C-axis lattice thermal conductivity at 300 K, elastic constant C11 and electronic permittivity in crystals of space group I-4, computed values

For 10 crystals of space group I-4, c-axis lattice thermal conductivity at 300 K, elastic constant C11 and electronic permittivity were computed using PBEsol in VASP 6.6.1, and the results are collected below.

```
crystal,c-axis lattice thermal conductivity at 300 K (W/(m K)),C11 (GPa),electronic relative permittivity
Al2CdSe4,4.61,53.65,6.480
Ga2CdSe4,5.12,52.89,7.791
AlNO4,5.73,100.45,2.742
LiPbBO4,6.49,134.15,4.625
Al2CdS4,6.54,59.81,5.276
LiSnBO4,7.68,147.82,3.442
SiGeO4,9.54,68.20,2.492
ScAl2InN4,34.22,232.16,6.009
Sc2AlGaN4,34.79,219.44,6.233
Al2GaBN4,65.42,358.15,5.126
```

In general, elastic constant C11 and c-axis lattice thermal conductivity at 300 K go up together here, with a few departures. Not every pair fits. AlNO4 has 100.45 GPa for the elastic constant C11 and Al2CdS4 has 59.81 GPa, but the c-axis lattice thermal conductivity at 300 K of AlNO4 (5.73 W/(m K)) is lower than that of Al2CdS4 (6.54 W/(m K)). Of all entries, Al2GaBN4 has the highest elastic constant C11 (358.15 GPa) and Ga2CdSe4 the lowest (52.89 GPa). The 4 crystals that contain nitrogen have a mean elastic constant C11 of 227.55 GPa. The others average 86.09 GPa.